We calculate the Fermi velocities of 16 crystals of two elements with PBE, using ABINIT 10.8.3, and collect the results below. We relax all structures with LDA before these calculations. Unlike the other columns, the mean atomic mass follows from the formula rather than from the calculations.

| crystal | mean atomic mass (u) | mean Fermi velocity (×10⁵ m/s) |
|---|---|---|
| CoSi2 (fluorite) | 38 | 7.6 |
| Ti3Al (Fm-3m) | 43 | 2.2 |
| V2Co (antifluorite) | 54 | 2.4 |
| AlCu3 (Fm-3m) | 54 | 11.7 |
| AlMo (WC type) | 61 | 6.0 |
| CoCu2 (fluorite) | 62 | 1.5 |
| SiSn (CsCl type) | 73 | 13.7 |
| SiSn (NiAs type) | 73 | 10.5 |
| CuMo (WC type) | 80 | 5.8 |
| AlRu3 (Fm-3m) | 83 | 1.8 |
| AlAg3 (Fm-3m) | 88 | 13.7 |
| AgMo (WC type) | 102 | 6.0 |
| AlIr (CsCl type) | 110 | 4.8 |
| IrMo (WC type) | 144 | 5.9 |
| Ta3Mo (P4/mmm) | 160 | 5.6 |
| Au3Sn (P-6m2) | 177 | 11.5 |

AlMo and IrMo share almost the same Fermi velocity (6.0 ×10⁵ m/s, 5.9 ×10⁵ m/s) and still differ clearly in mean atomic mass (61 u, 144 u). The table shows no clear relation between the Fermi velocity and the mean atomic mass. Crystals that contain tin, 3 in all, average 11.9 ×10⁵ m/s in Fermi velocity, against 5.8 ×10⁵ m/s for the remainder.